### Longitudinal speed of sound and transverse speed of sound of crystals that contain nitrogen

Unnamed-code calculations with r2SCAN gave the longitudinal speed of sound and transverse speed of sound of the 11 crystals that contain nitrogen set out in the table.

```
crystal             longitudinal speed of sound (km/s)  transverse speed of sound (km/s)
ZrMo3N4 (P-6m2)                                   7.75                              4.11
Zr2HfTiN4 (P4/mmm)                                7.67                              4.47
ZrHf2TaN4 (I-4m2)                                 6.37                              3.57
NbN (WC type)                                     8.81                              5.27
ScAl2InN4 (Pmmm)                                  8.96                              5.36
TiPN3 (Amm2)                                      9.39                              4.57
Ca3GeN (Pm-3m)                                    6.07                              3.60
Ge2SnN4 (I-42d)                                   6.65                              3.63
VMoN2 (Imm2)                                      9.36                              5.53
TaN (I4_1md)                                      6.92                              4.24
TaNbCN (Pmm2)                                     7.13                              4.14
```

Transverse speed of sound runs from 3.57 km/s for ZrHf2TaN4 up to 5.53 km/s for VMoN2. By and large, the transverse speed of sound rises with the longitudinal speed of sound. Crystals whose longitudinal speed of sound is higher tend to have a transverse speed of sound that is higher.

It does not hold for ZrMo3N4 against TaN: longitudinal speed of sound 7.75 km/s against 6.92 km/s, but transverse speed of sound 4.11 km/s against 4.24 km/s, so the transverse speed of sound of ZrMo3N4 is lower. Likewise for TiPN3 and ScAl2InN4, where TiPN3 has the higher longitudinal speed of sound of the two at 9.39 km/s (against 8.96 km/s for ScAl2InN4) but a transverse speed of sound of 4.57 km/s, which is lower than the 5.36 km/s found for ScAl2InN4.